This table contains 8 crystals of two elements. Their Drude plasma energy and phonon-limited resistivity at 300 K were computed with r2SCAN in the unnamed plane-wave code.

```json
[
  {"crystal": "Hf3N2", "structure": "R-3m", "Drude plasma energy (eV)": 3.6, "resistivity from phonons at 300 K (μΩ cm)": 28.99},
  {"crystal": "Cu2Ru", "structure": "Immm", "Drude plasma energy (eV)": 6.5, "resistivity from phonons at 300 K (μΩ cm)": 12.77},
  {"crystal": "ZrB", "structure": "rock salt", "Drude plasma energy (eV)": 7.0, "resistivity from phonons at 300 K (μΩ cm)": 11.05},
  {"crystal": "V2Al", "structure": "I4/mmm", "Drude plasma energy (eV)": 4.1, "resistivity from phonons at 300 K (μΩ cm)": 28.26},
  {"crystal": "BaAu2", "structure": "P6/mmm", "Drude plasma energy (eV)": 4.2, "resistivity from phonons at 300 K (μΩ cm)": 18.60},
  {"crystal": "NbN", "structure": "Cm", "Drude plasma energy (eV)": 2.6, "resistivity from phonons at 300 K (μΩ cm)": 80.02},
  {"crystal": "LaSi2", "structure": "I4_1/amd", "Drude plasma energy (eV)": 5.0, "resistivity from phonons at 300 K (μΩ cm)": 20.96},
  {"crystal": "Zr2Si", "structure": "I4/mcm", "Drude plasma energy (eV)": 3.5, "resistivity from phonons at 300 K (μΩ cm)": 20.47}
]
```

In most cases, the Drude plasma energy is lower where the phonon-limited resistivity at 300 K is higher. The tendency is not followed by V2Al and Zr2Si. Although the phonon-limited resistivity at 300 K of V2Al is higher (28.26 μΩ cm against 20.47 μΩ cm), its Drude plasma energy is higher than that of Zr2Si (4.1 eV against 3.5 eV).